# Band gap, lattice parameter a and density of states near the Fermi level across crystals with the rock-salt structure

Calculations with r2SCAN+SOC in VASP supplied the band gap, lattice parameter a and density of states near the Fermi level for the 6 crystals with the rock-salt structure listed here.

\begin{tabular}{lrrr}
\hline
crystal & band gap (eV) & a (Å) & DOS within 0.2 eV of the Fermi level (states/eV per atom) \\
\hline
TiN & 0.00 & 4.2404 & 0.41 \\
YSb & 0.00 & 6.2106 & 0.11 \\
YBi & 0.00 & 6.3145 & 0.14 \\
ZrN & 0.00 & 4.5882 & 0.32 \\
HfN & 0.00 & 4.5123 & 0.29 \\
AuBr & 0.00 & 5.7332 & 0.34 \\
\hline
\end{tabular}

The lattice parameter a ranges from 4.2404 Å for TiN to 6.3145 Å for YBi. Where the lattice parameter a is larger, the density of states near the Fermi level is generally lower. The trend fails for AuBr against HfN: AuBr leads in lattice parameter a (5.7332 Å against 4.5123 Å), but its density of states near the Fermi level is higher (0.34 states/eV per atom against 0.29 states/eV per atom). Averaged over the 3 crystals that contain nitrogen, the lattice parameter a is 4.4470 Å. For the remainder, the average is 6.0861 Å. Replacing one element by its heavier neighbours in the same group does not move the lattice parameter a in a single direction: TiN 4.2404 Å, ZrN 4.5882 Å, HfN 4.5123 Å.